Crystals that contain platinum: elastic constant C13, Debye temperature and density

For 10 crystals that contain platinum, the elastic constant C13, Debye temperature and density below were calculated with PET-MAD-S 1.6 in UPET.

| crystal | structure | C13 (GPa) | elastic Debye temperature (K) | density (g/cm³) |
|---|---|---|---|---|
| Al5Pt | I4/mcm | 71 | 433.2 | 5.53 |
| Cu2PtRh | P4mm | 157 | 354.5 | 13.45 |
| AlCu2Pt | P-3m1 | 95 | 347.1 | 10.76 |
| PtSnO2 | R-3m | 131 | 226.1 | 9.95 |
| Y2PdPtBi2 | R3m | 63 | 220.7 | 9.96 |
| LaPtSb | P-6m2 | 42 | 189.8 | 9.88 |
| TlPt5Pb | P4/mmm | 128 | 182.0 | 17.76 |
| Sr2ZnPt | R3m | 18 | 173.7 | 5.43 |
| HfPt4Ge | P-6m2 | 114 | 173.6 | 17.53 |
| AuPt | WC type | 128 | 171.2 | 19.74 |

As a tendency, the elastic constant C13 is higher where the density is higher. HfPt4Ge breaks this tendency: its density is higher than that of PtSnO2 (17.53 g/cm³ against 9.95 g/cm³), yet its elastic constant C13 is lower (114 GPa against 131 GPa). Compare AuPt with Cu2PtRh as well. The density of AuPt is higher (19.74 g/cm³ versus 13.45 g/cm³), while its elastic constant C13 is lower (128 GPa versus 157 GPa), which is another exception. Cu2PtRh has the highest elastic constant C13 in the table, 157 GPa. Sr2ZnPt has the lowest elastic constant C13, 18 GPa.